Density of states near the Fermi level and mean nearest-neighbour distance of 11 crystals of space group R-3m, from WC calculations in SIESTA. Mean atomic mass follows from the formula, not from the calculations.

```
crystal	DOS within 0.2 eV of the Fermi level (states/eV per atom)	mean atomic mass (u)	mean nearest-neighbour distance (Å)
CuAuO2	0.47	73.13	1.8902
Al2NiCu5	0.32	53.80	2.4731
AlCu4	0.31	56.23	2.5283
NiRh	1.66	80.80	2.5681
Zr2V3Ni	1.13	65.66	2.6634
Pb2SO	0.02	115.61	2.7107
CuPTe2	0.35	87.43	2.7536
Y4Se3	0.58	84.65	2.8404
TaAl	0.62	103.97	2.8710
AgAu	0.27	152.42	2.8875
BaNa6As	0.45	43.77	3.1516
```

Density of states near the Fermi level and mean atomic mass show no clear relation in this table.